We calculated the maximum atomic spin moments of 8 crystals of space group I-42m. The calculations used HSE06 and were run in VASP. The structures used here were relaxed with PBE before these calculations were made. The mean atomic mass column is not computed. It is fixed by the chemical formula.

```
crystal     mean atomic mass (u)  max. spin moment of an atom (μB)
NaMn2InS4                     47                             4.413
NaMn2InSe4                    70                             4.448
MnGa2Se4                      73                             4.444
Ga2FeSe4                      73                             3.505
MnCu2SnSe4                    77                             4.438
LiMn2InTe4                    93                             4.429
NaMn2InTe4                    95                             4.448
Mn2InCuTe4                   100                             4.415
```

The data give no clear trend between the maximum atomic spin moment and the mean atomic mass. NaMn2InS4 and NaMn2InSe4 are close in maximum atomic spin moment, at 4.413 μB and 4.448 μB. In mean atomic mass they are far apart, at 47 u and 70 u. Of the crystals in the table, 5 contain indium. They average 4.431 μB in maximum atomic spin moment. The remaining crystals average 4.129 μB.